Each of the 13 point defects in crystals that contain sulfur in this table has its distance to the site's neighbours and maximum gap near the Fermi level given, calculated with LDA in GPAW 26.7.0.

| crystal | crystal structure | defect | mean distance to neighbours (Å) | max. gap near the Fermi level (eV) |
|---|---|---|---|---|
| NaLi3S2 | Fd-3m | Sr-doped, cell of 24 atoms | 3.0644 | 3.0 |
| Ga6SeS5 | – | Cd-doped, sheet, cell of 36 atoms | 2.4827 | 1.8 |
| ZnS | zinc blende | 12.5% Ag | 2.3883 | 1.7 |
| Zn2SeS | P3m1 | 12.5% P | 2.2699 | 1.5 |
| SrLi2GeS4 | I-42m | Bi-doped, +0.8% biaxial strain in the (001) plane, cell of 32 atoms | 2.5251 | 1.0 |
| AgGaS2 | I-42d | Na-doped, cell of 32 atoms | 2.5722 | 1.0 |
| Al2CdS4 | spinel | Bi-doped, cell of 28 atoms | 2.6163 | 0.9 |
| SnSeS | – | 14.3% F, sheet | 2.3858 | 0.9 |
| FeS2 | Pnnm | Se-doped, cell of 24 atoms | 2.2712 | 0.8 |
| PtS | P4_2/mmc | 25% P | 2.2784 | 0.6 |
| WMoS4 | P-6m2 | 25% Sc, −0.5% biaxial strain in the (0001) plane | 2.4409 | 0.5 |
| SiSeS | – | P-doped, sheet, cell of 36 atoms | 2.3002 | 0.3 |
| GeSb2Te2S2 | – | 12.5% Sn, sheet | 2.7136 | 0.2 |

The maximum gap near the Fermi level ranges from 0.2 eV for GeSb2Te2S2 with 12.5% Sn up to 3.0 eV for Sr-doped NaLi3S2. Between the distance to the site's neighbours and the maximum gap near the Fermi level there is no clear pattern here. The distance to the site's neighbours of Zn2SeS with 12.5% P is 2.2699 Å, that of P-doped SiSeS 2.3002 Å, close to each other. Yet the maximum gap near the Fermi level is 1.5 eV for Zn2SeS with 12.5% P and 0.3 eV for P-doped SiSeS.